What follows are the calculated density of states near the Fermi level and formation energy of 13 crystals of space group F-43m. The method was PBEsol, and the program was Quantum ESPRESSO. The mean atomic mass is not a computed result. It follows directly from each formula.

| crystal | mean atomic mass (u) | DOS within 0.2 eV of the Fermi level (states/eV per atom) | formation energy (eV/atom) |
|---|---|---|---|
| BaNbPt4 | 168.43 | 1.156 | -0.1274 |
| KLiWCl6 | 49.18 | 0.969 | -1.2298 |
| Mn2IrGe | 93.68 | 0.718 | -0.1731 |
| LaScIr4 | 158.79 | 0.605 | -0.6347 |
| MnInNiPt | 105.88 | 0.589 | -0.2137 |
| MnNiAgGe | 73.53 | 0.465 | 0.1180 |
| BaZrNbSnO6 | 53.62 | 0.348 | -2.6739 |
| SrMgZrVO6 | 35.01 | 0.281 | -2.7441 |
| KLaTiNbO6 | 41.48 | 0.207 | -2.9804 |
| CaLiAlHg | 68.65 | 0.183 | -0.3197 |
| LiMgPdSb | 64.86 | 0.136 | -0.5950 |
| BaGaCuH6 | 30.74 | 0.125 | -0.1235 |
| InBH4S | 23.10 | 0.113 | 0.1595 |

Crystals with a higher mean atomic mass tend to have a higher density of states near the Fermi level as well. Compare MnNiAgGe with KLiWCl6. The mean atomic mass is 73.53 u for MnNiAgGe and 49.18 u for KLiWCl6. The density of states near the Fermi level is 0.465 states/eV per atom for MnNiAgGe and 0.969 states/eV per atom for KLiWCl6. So MnNiAgGe has the higher mean atomic mass but the lower density of states near the Fermi level. LiMgPdSb and SrMgZrVO6 likewise do not fit. The mean atomic mass of LiMgPdSb (64.86 u) is higher than that of SrMgZrVO6 (35.01 u). The density of states near the Fermi level of LiMgPdSb (0.136 states/eV per atom) is nevertheless lower than that of SrMgZrVO6 (0.281 states/eV per atom). The density of states near the Fermi level spans a range from 0.113 states/eV per atom for InBH4S to 1.156 states/eV per atom for BaNbPt4.